Each of the 8 films that contain scandium below is given with its mean nearest-neighbour distance and surface energy. These were calculated with PET-OMat-S in UPET.

\begin{tabular}{lrrrr}
\hline
crystal & crystal structure & film & mean nearest-neighbour distance (Å) & surface energy (J/m²) \\
\hline
ScCo2Si2(100) & I4/mmm & 5.6 Å & 2.35 & 2.257 \\
ScBC(11-20) & P6\_3/mmc & 5.8 Å & 1.89 & 1.986 \\
ScMn2(10-10) & P6\_3/mmc & 12.6 Å & 2.50 & 1.755 \\
YScAlN3(11-20) & P3m1 & 6.4 Å & 2.01 & 1.713 \\
ScInCu2(110) & Heusler & 9.1 Å & 2.73 & 1.262 \\
ScZrGa2(110) & Pmmm & 4.8 Å & 2.86 & 1.230 \\
ScAlAg2(110) & Heusler & 4.6 Å & 2.79 & 1.058 \\
YScPb(100) & I4/mmm & 9.0 Å & 3.11 & 1.010 \\
\hline
\end{tabular}

The surface energy is highest for ScCo2Si2(100) (2.257 J/m²) and lowest for YScPb(100) (1.010 J/m²). Most pairs of crystals follow one pattern. The one with the higher surface energy has the smaller mean nearest-neighbour distance. This does not hold for ScCo2Si2(100) and ScBC(11-20). ScCo2Si2(100) has the higher surface energy of the two, 2.257 J/m² against 1.986 J/m². Its mean nearest-neighbour distance of 2.35 Å is larger than the 1.89 Å of ScBC(11-20).